# A look at density of states near the Fermi level and work function in films that contain tantalum

Here are 9 films that contain tantalum, with their density of states near the Fermi level and work function as calculated with r2SCAN+rVV10 using VASP 6.6.1. The structures themselves come from an earlier relaxation with PBEsol.

| crystal | crystal structure | film | DOS within 0.2 eV of the Fermi level (states/eV per atom) | work function (eV) |
|---|---|---|---|---|
| TiTaSi2(11-20) | – | 7 Å, Si at the surface | 0.69 | 4.67 |
| Ta3Ga2Si3Ge(001) | – | 13 Å, Ga at the surface | 0.42 | 4.14 |
| TaW2Mo(001) | C2/c | 6.8 Å | 0.88 | 4.84 |
| Ta2VC3(010) | C2/c | 13.9 Å | 0.38 | 4.21 |
| TaGe2(0001) | P6_222 | 4.5 Å | 0.52 | 4.29 |
| TaVO4(100) | I-4m2 | 5.8 Å | 0.23 | 3.96 |
| TaC(110) | rock salt | 9.4 Å | 0.34 | 4.01 |
| TaWMo2Si8(010) | Cmm2 | 11.8 Å | 0.34 | 4.55 |
| TiTaSiC(11-20) | – | 7 Å, C at the surface | 0.54 | 4.77 |

Where the work function is larger, the density of states near the Fermi level is mostly higher too. Not every pair fits. With a work function of 4.55 eV, TaWMo2Si8(010) is ahead of Ta3Ga2Si3Ge(001) at 4.14 eV, but its density of states near the Fermi level of 0.34 states/eV per atom is lower than the 0.42 states/eV per atom of Ta3Ga2Si3Ge(001). Looking at work function alone, TaW2Mo(001) leads with 4.84 eV, and TaVO4(100) trails with 3.96 eV.